Here we summarize MACE-MPA-0 calculations in MACE 0.3.16 of the density and volume per atom for 11 crystals that contain oxygen. Only the mean atomic mass is not a calculated result. It is obtained from the chemical formula.

| crystal | structure | mean atomic mass (u) | density (g/cm³) | volume per atom (Å³) |
|---|---|---|---|---|
| HfWSn2O8 | Pmmm | 61 | 7.939 | 12.7 |
| KEuHfWO6 | F-43m | 65 | 7.880 | 13.7 |
| TaNbCu2O6 | R-3 | 50 | 7.192 | 11.5 |
| YAuH2O4 | Pm | 44 | 6.601 | 11.1 |
| Ga3InO6 | R32 | 42 | 6.486 | 10.8 |
| BaZrO3 | Imma | 55 | 5.960 | 15.4 |
| YScNb2O8 | P2 | 37 | 4.897 | 12.7 |
| ScAlCdO4 | R3m | 35 | 4.852 | 12.1 |
| Sc2ZrCoO6 | Fm-3m | 34 | 4.702 | 11.9 |
| MgCuO2 | Pmn2_1 | 30 | 4.162 | 12.0 |
| Cu2H3ClO3 | R-3m | 24 | 3.561 | 11.1 |

Crystals with a higher density mostly have a higher mean atomic mass as well, though the trend is not strict. One exception is YAuH2O4, with a density of 6.601 g/cm³ and a mean atomic mass of 44 u, compared with BaZrO3, with a density of 5.960 g/cm³ and a mean atomic mass of 55 u. Its density is higher, but its mean atomic mass is lower. Why is BaZrO3 less dense than YAuH2O4 when its atoms are heavier? They take up more room, 15.4 Å³ per atom against 11.1 Å³, and that explains it. The density spans from 3.561 g/cm³ for Cu2H3ClO3 to 7.939 g/cm³ for HfWSn2O8. Crystals that contain scandium, 3 in this table, average 4.817 g/cm³ in density, while the others average 6.223 g/cm³.